For 8 crystals of space group R3m, the minimum direct gaps were computed at the LDA level with CP2K. The results are collected in the table. Structural relaxation was carried out in advance with PBEsol. No calculation is required for the mean atomic mass, which is determined by the formula.

```
crystal      mean atomic mass (u)  minimum direct gap (eV)
Ca3AsPO8                     27.2                     4.26
Ca3BiPO8                     37.6                     1.53
Ca3SbPO8                     30.8                     3.29
YScN2                        40.5                     2.13
Zn3Cd2SeS4                   62.8                     1.04
Zn5Te3S2                     77.4                     0.20
Zn3Cd2Se2S3                  67.5                     1.01
Pb5Te2Se2S                  148.1                     0.36
```

Crystals with a larger minimum direct gap tend to have a lower mean atomic mass. Against this trend, the mean atomic mass of YScN2 (40.5 u) is higher than that of Ca3BiPO8 (37.6 u), even though the minimum direct gap of YScN2 (2.13 eV) is larger than that of Ca3BiPO8 (1.53 eV).

A steady fall of the minimum direct gap is observed down the group in the series Ca3AsPO8 4.26 eV, Ca3SbPO8 3.29 eV, Ca3BiPO8 1.53 eV, in which only one element is changed. When the 4 crystals that contain sulfur are taken separately, their mean minimum direct gap is 0.65 eV, against 2.80 eV for all others. The largest minimum direct gap in the table is found for Ca3AsPO8 (4.26 eV), the smallest for Zn5Te3S2 (0.20 eV). Some of these crystals exist only on paper, and calculations of this kind do not show whether all of them can be made.